Calculated birefringence, mean nearest-neighbour distance, refractive index and band gap for crystals that contain oxygen

The table gives calculated values of the birefringence, mean nearest-neighbour distance, refractive index and band gap for 11 crystals that contain oxygen. The calculations were done in VASP with PBEsol.

| crystal | structure | birefringence, extraordinary less ordinary index | mean nearest-neighbour distance (Å) | long-wavelength refractive index | band gap (eV) |
|---|---|---|---|---|---|
| LuTaO4 | I4_1/amd | 0.1337 | 1.9055 | 1.998 | 4.23 |
| HfTi3O8 | I-42m | -0.3403 | 1.8968 | 2.659 | 2.49 |
| MgTiAl2O6 | R-3 | 0.2740 | 1.8744 | 2.075 | 3.20 |
| HfTiSiSnO8 | I-4m2 | 0.0540 | 1.8193 | 2.305 | 2.65 |
| CaTiO3 | R3c | -0.0873 | 1.9701 | 2.419 | 2.77 |
| TiGeO4 | P321 | 0.0130 | 1.7685 | 1.724 | 3.74 |
| Hf2GeO6 | P-3m1 | -0.0539 | 2.1007 | 2.421 | 2.18 |
| BaMoO4 | I4_1/a | -0.0039 | 1.9321 | 1.918 | 4.02 |
| AcBrO | P4/nmm | -0.0275 | 2.7639 | 2.134 | 3.95 |
| SiCO4 | F-43m | 0.0000 | 1.4055 | 1.526 | 5.85 |
| ThSiO4 | I4_1/amd | 0.0583 | 1.7654 | 1.939 | 5.03 |

The refractive index ranges from 1.526 for SiCO4 up to 2.659 for HfTi3O8. In most cases, a crystal with a higher refractive index has a smaller band gap. LuTaO4 departs from this tendency: its refractive index is higher than that of TiGeO4 (1.998 against 1.724), yet its band gap is larger (4.23 eV against 3.74 eV). Taking only the 3 crystals that contain hafnium, the mean refractive index comes out as 2.462, compared with 1.967 for the remaining ones.